### Table of change in volume per atom, gap between filled and empty levels and substitution energy for sulfur-doped crystals that contain oxygen

I ran PBEsol calculations in the unnamed plane-wave code for 7 sulfur-doped crystals that contain oxygen, and the table collects the resulting change in volume per atom, gap between filled and empty levels and substitution energy.

```
crystal  crystal structure                     defect  change in volume (%)  gap between filled and empty levels (eV)  substitution energy (eV)
Ca3SiO5                R3m  S-doped, cell of 27 atoms                 5.118                                     3.659                     3.329
LiNbO3                 R-3  S-doped, cell of 40 atoms                 3.582                                     2.838                     3.487
InCuO2                R-3m  S-doped, cell of 28 atoms                 3.577                                     0.435                     2.276
Y3BiO3                C2/m  S-doped, cell of 28 atoms                 3.075                                     0.191                     2.753
CaV2O6                C2/m  S-doped, cell of 54 atoms                -0.413                                     2.045                     2.829
PbO2                  Pbcn  S-doped, cell of 24 atoms                 4.781                                     0.000                     2.312
SiO2                    P1  S-doped, cell of 60 atoms                 1.295                                     4.853                     3.692
```

The gap between filled and empty levels and the substitution energy broadly move together here. A larger gap between filled and empty levels usually means a higher substitution energy, though not in every case. The trend does not hold everywhere. S-doped Ca3SiO5 has a larger gap between filled and empty levels than S-doped LiNbO3 (3.659 eV vs. 2.838 eV), and still its substitution energy (3.329 eV) is lower than that of S-doped LiNbO3 (3.487 eV).

For clarity, these are neutral defects, and the energies assume atoms are exchanged with the pure elements.